**Table of calculated density of states near the Fermi level and work function: films with (11-20) faces**

We calculate the density of states near the Fermi level and work function of 12 films with (11-20) faces with r2SCAN, using VASP 6.6.1, and collect the values in the table below. The crystal structures come from a prior relaxation with PBEsol.

| crystal | crystal structure | film | DOS within 0.2 eV of the Fermi level (states/eV per atom) | work function (eV) |
|---|---|---|---|---|
| TaSi3C4(11-20) | P3m1 | 4.7 Å | 0.175 | 4.67 |
| ZrWN2(11-20) | P-6m2 | 5.5 Å | 0.199 | 3.10 |
| NaMoO2(11-20) | R-3m | 8.5 Å | 0.327 | 2.27 |
| CoPtO2(11-20) | R-3m | 8.4 Å | 0.385 | 4.68 |
| HfAs(11-20) | P6_3/mmc | 5.6 Å | 0.394 | 4.05 |
| WN(11-20) | WC type | 10.0 Å | 0.395 | 4.49 |
| Nb3VN4(11-20) | P-6m2 | 7.3 Å | 0.444 | 3.94 |
| In2Bi(11-20) | P-6m2 | 8.1 Å | 0.475 | 3.70 |
| TiMoN(11-20) | P3m1 | 4.5 Å | 0.520 | 3.27 |
| AuPd(11-20) | R-3m | 7.1 Å | 0.639 | 4.87 |
| Re(11-20) | hcp | 11.0 Å | 0.764 | 4.52 |
| Zr5Hf3Al2(11-20) | – | 8 Å, Al at the surface | 1.121 | 3.51 |

The largest work function belongs to AuPd(11-20) (4.87 eV), the smallest to NaMoO2(11-20) (2.27 eV). Across these crystals, knowing the density of states near the Fermi level tells little about the work function.